## Point defects in crystals that contain antimony: maximum shift of a host atom and defect formation energy

The table lists the maximum shift of a host atom and defect formation energy of 13 point defects in crystals that contain antimony, calculated with rev-vdW-DF2 in VASP 6.6.1.

| crystal | crystal structure | defect | max. shift of a host atom (Å) | defect formation energy (eV) |
|---|---|---|---|---|
| SnBiSbSe4 | R3m | Se-on-Bi antisite, cell of 28 atoms | 0.36 | 1.543 |
| GeBiSbSe4 | R3m | Se interstitial, cell of 29 atoms | 1.18 | 1.461 |
| GaGe2SbTe5 | P3m1 | Te-on-Ga antisite, cell of 36 atoms | 0.19 | 0.579 |
| InGe2SbSe5 | P3m1 | Ge interstitial, cell of 37 atoms | 0.54 | 0.774 |
| GeBiSbS4 | R3m | Bi-on-Ge antisite, cell of 28 atoms | 0.12 | 0.006 |
| GeSb4Te7 | P-3m1 | Sb-on-Te antisite (site 2 of 4), cell of 36 atoms | 0.13 | 0.454 |
| BSbN2 | P-3m1 | Sb vacancy, cell of 31 atoms | 0.23 | 1.361 |
| GeSb2Se4 | R3m | Sb vacancy (site 1 of 2), cell of 27 atoms | 0.16 | 1.386 |
| GeSb2S4 | R3m | Sb interstitial, cell of 29 atoms | 1.10 | 2.079 |
| SnSb2Te4 | R-3m | Sb vacancy, cell of 27 atoms | 0.23 | 1.312 |
| Ge2Sb2Te5 | P-3m1 | Sb interstitial, cell of 37 atoms | 1.62 | 2.280 |
| Sb4Se3S3 | P2_1/m | Sb vacancy (next to 3 S and 3 Se), cell of 39 atoms | 0.48 | 2.805 |
| Ge2SbAsTe5 | P3m1 | Sb interstitial, cell of 37 atoms | 2.72 | 1.623 |

Where the defect formation energy is higher, the maximum shift of a host atom is usually larger too. The Sb vacancy in GeSb2Se4 has a higher defect formation energy than the Ge interstitial in InGe2SbSe5, 1.386 eV against 0.774 eV, but a smaller maximum shift of a host atom, 0.16 Å against 0.54 Å. This runs against the trend. Of all entries, the maximum shift of a host atom is largest for the Sb interstitial in Ge2SbAsTe5, at 2.72 Å, and smallest for the Bi-on-Ge antisite in GeBiSbS4, at 0.12 Å. All defects are neutral. Energies refer to exchange of atoms with the pure elements.